Below, the band gaps are listed for 8 crystals of three elements. These values were obtained from calculations with LDA in Quantum ESPRESSO. All structures used here had first been relaxed with HSE06. The mean atomic mass in the table was not calculated but follows from the formula of each crystal. The band gaps given here were obtained with LDA, which usually gives smaller values than measurement.

```json
[
  {"crystal": "MgGeSb2", "structure": "I-42d", "mean atomic mass (u)": 85.11, "band gap (eV)": 0.2},
  {"crystal": "LiTaSe3", "structure": "R3c", "mean atomic mass (u)": 84.96, "band gap (eV)": 0.8},
  {"crystal": "AlCuSe2", "structure": "I-42d", "mean atomic mass (u)": 62.12, "band gap (eV)": 0.8},
  {"crystal": "AlCuTe2", "structure": "I-42d", "mean atomic mass (u)": 86.43, "band gap (eV)": 1.0},
  {"crystal": "TaCd2N3", "structure": "C2/m", "mean atomic mass (u)": 74.63, "band gap (eV)": 1.1},
  {"crystal": "AlAgS2", "structure": "P3m1", "mean atomic mass (u)": 49.74, "band gap (eV)": 1.6},
  {"crystal": "BaSrO2", "structure": "P-3m1", "mean atomic mass (u)": 64.24, "band gap (eV)": 2.6},
  {"crystal": "MgTiO3", "structure": "R3c", "mean atomic mass (u)": 24.03, "band gap (eV)": 3.5}
]
```

The band gap ranges from 0.2 eV for MgGeSb2 to 3.5 eV for MgTiO3. Where the mean atomic mass is higher, the band gap is mostly smaller. This does not hold for TaCd2N3 and AlCuSe2. The mean atomic mass of TaCd2N3 is higher (74.63 u against 62.12 u), but its band gap is larger, at 1.1 eV against 0.8 eV.